In the table that follows, 8 crystals that contain tin are listed together with their band gap and Debye temperature. These values were not measured but calculated, with r2SCAN in GPAW.

| crystal | structure | band gap (eV) | elastic Debye temperature (K) |
|---|---|---|---|
| SnSb | rock salt | 0.0 | 228.3 |
| LiInSn | half-Heusler | 0.0 | 256.6 |
| CaSn3Se4 | Pm-3m | 0.0 | 259.0 |
| GeSn | Pmma | 0.0 | 266.0 |
| GeSn | wurtzite | 0.0 | 272.2 |
| ScAuSn | half-Heusler | 0.2 | 281.2 |
| Ga2CdSnAs4 | I-42m | 0.2 | 283.1 |
| Si2SnC3 | P6_3mc | 1.4 | 782.2 |

The values of the Debye temperature spanned the range between SnSb, with 228.3 K, and Si2SnC3, with 782.2 K. Crystals with a larger band gap tended to have a higher Debye temperature as well.